# Calculated net spin moment per atom and density of states near the Fermi level for crystals of two elements

Below are the net spin moment per atom and density of states near the Fermi level of 12 crystals of two elements. They were calculated with VASP 6.6.1, using r2SCAN. The crystal structures had been relaxed with PBEsol before these calculations.

| crystal | structure | net moment per atom (μB) | DOS within 0.2 eV of the Fermi level (states/eV per atom) |
|---|---|---|---|
| Fe4N | P-43m | 1.9 | 0.8 |
| Fe3Ni | P4/mmm | 2.3 | 0.6 |
| Mn3Ga | Cmcm | 0.0 | 0.8 |
| VO2 | P4_2/mnm | 0.3 | 0.4 |
| YCo2 | cubic Laves | 0.6 | 0.9 |
| FeSb2 | I4/mcm | 0.0 | 0.6 |
| Co5Ni4 | I4/mmm | 1.3 | 0.9 |
| Co2Pd | Immm | 1.4 | 1.0 |
| Co3Pd | P-6m2 | 1.5 | 0.8 |
| NiAg | P4/mmm | 0.2 | 1.0 |
| FeCo | Cmme | 2.3 | 0.7 |
| Co3Cu | P-6m2 | 1.3 | 0.9 |

Averaged over the 4 crystals that contain iron, the net spin moment per atom was 1.6 μB. For the remaining crystals the mean was 0.8 μB. Comparing density of states near the Fermi level with net spin moment per atom for these crystals gave no clear tendency in either direction.